The elastic constant C13 and shear modulus of 12 crystals that contain indium are given below. Each value is a calculated result. The calculations used PBE in the unnamed plane-wave code.

```
crystal             C13 (GPa)  shear modulus (GPa)
InB3N4 (P3m1)          175.71                140.2
InAlN2 (P4/nmm)        120.26                 96.2
AlInO3 (R3m)           120.74                 85.8
Ga5In3N8 (P3m1)         80.93                 76.0
AlGaIn2P4 (P3m1)        33.81                 37.2
AlGaInAs3 (P3m1)        28.51                 33.5
InAgO2 (R-3m)           73.69                 31.1
In4P3N (R3m)            38.07                 28.1
InBSb2 (P-4m2)          39.34                 25.8
In4SbP3 (P3m1)          27.30                 24.2
Al3GaIn2Sb6 (P3m1)      20.03                 24.0
ZnIn2Se4 (I-4)          21.18                 16.9
```

Crystals with a higher elastic constant C13 mostly have a higher shear modulus as well. This is a tendency, not a strict rule. Compare InBSb2 with AlGaInAs3. The elastic constant C13 is higher for InBSb2, at 39.34 GPa against 28.51 GPa. The shear modulus of InBSb2, 25.8 GPa, is nevertheless lower than that of AlGaInAs3, 33.5 GPa. 4 crystals contain nitrogen. Their mean elastic constant C13 is 103.74 GPa. The mean for the others is 45.58 GPa. The elastic constant C13 ranges from 20.03 GPa to 175.71 GPa. The low end is Al3GaIn2Sb6. The high end is InB3N4.